# Maximum atomic spin moment and volume per atom for a set of crystals of four elements

For this exercise we computed the maximum atomic spin moment and volume per atom of 9 crystals of four elements with PBE, using VASP 6.6.1, and collected the results in the following table. Because PBE usually gives volumes slightly larger than measured ones, the densities it yields are slightly too low.

```
crystal,max. spin moment of an atom (μB),volume per atom (Å³)
Nb9Fe2Ni2Si (I4/mcm),1.4,15.75
BaCoSnSe4 (I-4),2.2,30.90
Al4Co2NiPt (Amm2),0.8,12.65
Nb5FeRh10C4 (P4/m),3.0,13.43
YZnFe2P3 (Cmcm),2.2,17.41
Fe4NiPd2Pt (C2/m),2.9,13.26
La4Ni6Rh6Si (Im-3m),0.3,16.63
NbCrMo4N6 (P3m1),1.3,9.95
MgAl5FeNi3 (P3m1),1.3,14.45
```

The volume per atom is largest for BaCoSnSe4, at 30.90 Å³, and smallest for NbCrMo4N6, at 9.95 Å³. The volume per atom and the maximum atomic spin moment do not appear to be related in any clear way for these crystals.